For 10 crystals that contain copper I computed the net spin moment per atom and volume per atom with LDA in VASP. The table gives the results.

| crystal | structure | net moment per atom (μB) | volume per atom (Å³) |
|---|---|---|---|
| Co4Cu3Ag | P-6m2 | 0.690 | 11.2 |
| ZnCuF4 | Cmmm | 0.167 | 10.9 |
| RbYCuN2 | P-4m2 | 0.051 | 19.8 |
| Al7CoCu4Ir4 | Cmm2 | 0.121 | 12.9 |
| Er2Al3Cu | R-3m | 0.809 | 17.9 |
| Mg4CdCuO6 | P2/m | 0.083 | 9.8 |
| V2CdCuO7 | C2 | 0.091 | 12.2 |
| CoNiCuPt | Pmmm | 0.593 | 11.6 |
| AlCoCuIr | P3m1 | 0.145 | 12.2 |
| Mg2Zn4CdCuO8 | Pm | 0.058 | 11.8 |

The volume per atom ranges from 9.8 Å³ for Mg4CdCuO6 to 19.8 Å³ for RbYCuN2. In this table I see no clear relation between the net spin moment per atom and the volume per atom. These calculations do not show whether all of these crystals can be made, and some of them exist only on paper.